Calculated density of states near the Fermi level and change in volume per atom of point defects in crystals that contain titanium

We ran HSE06 calculations in the unnamed plane-wave code for 20 point defects in crystals that contain titanium. The table shows the resulting density of states near the Fermi level and change in volume per atom.

| crystal | crystal structure | defect | DOS within 0.4 eV of the Fermi level (states/eV per atom) | change in volume (%) |
|---|---|---|---|---|
| TiC | rock salt | Nb-doped, cell of 54 atoms | 0.11 | 0.43 |
| TiPt3 | P6_3/mmc | Pd-doped, cell of 32 atoms | 0.24 | −0.10 |
| Ti5Al2C3 | R-3m | Si-doped, cell of 40 atoms | 0.24 | −0.89 |
| TiSi2 | Fddd | 6.25% Mg | 0.26 | 0.83 |
| TiAl3 | I4/mmm | 12.5% V | 0.28 | −0.96 |
| Ti2GaC | P6_3/mmc | 12.5% Si | 0.29 | 3.45 |
| Ti2N | I4_1/amd | 5% V | 0.32 | −0.83 |
| Ti2Rh | I4/mmm | 10% Nb | 0.34 | 0.98 |
| Ti2AlN | P6_3/mmc | Bi-doped, cell of 32 atoms | 0.34 | 4.19 |
| Ti2InN | P6_3/mmc | Ga-doped, cell of 32 atoms | 0.35 | −1.16 |
| Ti2SbP | P6_3/mmc | Ge-doped, cell of 32 atoms | 0.36 | −1.07 |
| TiS | NiAs type | 12.5% Se | 0.38 | 2.02 |
| TiAu | P4/nmm | Pd-doped, cell of 32 atoms | 0.40 | −0.37 |
| Ti2CuSb3 | P-4m2 | As-doped, cell of 24 atoms | 0.46 | −1.45 |
| Ti2In5 | P4/mbm | Hf-doped, cell of 28 atoms | 0.49 | 1.19 |
| Ti4As3 | I-43d | V-doped, cell of 28 atoms | 0.57 | −0.47 |
| Ti10Ga6C | P-31m | 3.33% Ta | 0.58 | 0.19 |
| TiPt8 | I4/mmm | 4.17% Au | 0.65 | 0.59 |
| Ti3In | P6_3/mmc | Zr-doped, cell of 24 atoms | 0.67 | 1.54 |
| Ti | hcp | As-doped, cell of 36 atoms | 0.69 | −1.05 |

There is no clear trend between change in volume per atom and density of states near the Fermi level among these crystals.